Below are 8 crystals of space group P2/m with their shear modulus and band gap, all computed with PBE+D3(BJ) using the unnamed code.

```
crystal     shear modulus (GPa)  band gap (eV)
HfTiSe2S2                  28.5           0.00
TiSnSe4                    17.8           0.00
ZrPtSe4                    22.5           0.00
ZrHfTe2Se2                 24.1           0.00
TiPtS4                     28.9           0.26
TaPBr8                      9.6           0.27
ZrPtS4                     25.4           0.58
HfPtS4                     25.1           0.67
```

In the series TiPtS4 0.26 eV, ZrPtS4 0.58 eV, HfPtS4 0.67 eV, where one element moves down its group, the band gap rises at each step. A plot of band gap against shear modulus for these crystals would show scatter rather than a trend. The 4 crystals that contain selenium have a mean band gap of 0.00 eV, the others one of 0.45 eV.